The table lists 9 crystals that contain copper together with their mean nearest-neighbour distance and net spin moment per atom, as calculated with r2SCAN in VASP. The mean atomic mass in the table follows from the formula alone, so no calculation was needed for it.

| crystal | structure | mean nearest-neighbour distance (Å) | net moment per atom (μB) | mean atomic mass (u) |
|---|---|---|---|---|
| VMnCuF6 | P4_2nm | 1.9988 | 0.80 | 31.5 |
| CuCrO2 | C2/m | 1.8803 | 0.00 | 36.9 |
| ZnCuO2 | I-42d | 1.9614 | 0.25 | 40.2 |
| Zn4CuO5 | I-4m2 | 1.9676 | 0.10 | 40.5 |
| CuRh2O4 | spinel | 2.0164 | 0.14 | 47.6 |
| MnCu2GeS4 | Pmn2_1 | 2.2742 | 0.62 | 47.9 |
| CoNi2Cu2 | R3m | 2.4689 | 0.58 | 60.7 |
| Rb2CuBr2Cl2 | Cmce | 2.6562 | 0.14 | 66.5 |
| CoCu2Ag2 | R3m | 2.6326 | 0.39 | 80.4 |

Where the mean atomic mass is higher, the mean nearest-neighbour distance is usually larger too. A case that breaks the pattern is ZnCuO2 next to VMnCuF6. Its mean atomic mass is higher, 40.2 u compared with 31.5 u, and still its mean nearest-neighbour distance is smaller, 1.9614 Å compared with 1.9988 Å. Of the crystals in the table, Rb2CuBr2Cl2 has the largest mean nearest-neighbour distance, at 2.6562 Å, and CuCrO2 the smallest, at 1.8803 Å.

Keep in mind that these results say nothing about whether every crystal here can actually be made. Some exist only on paper.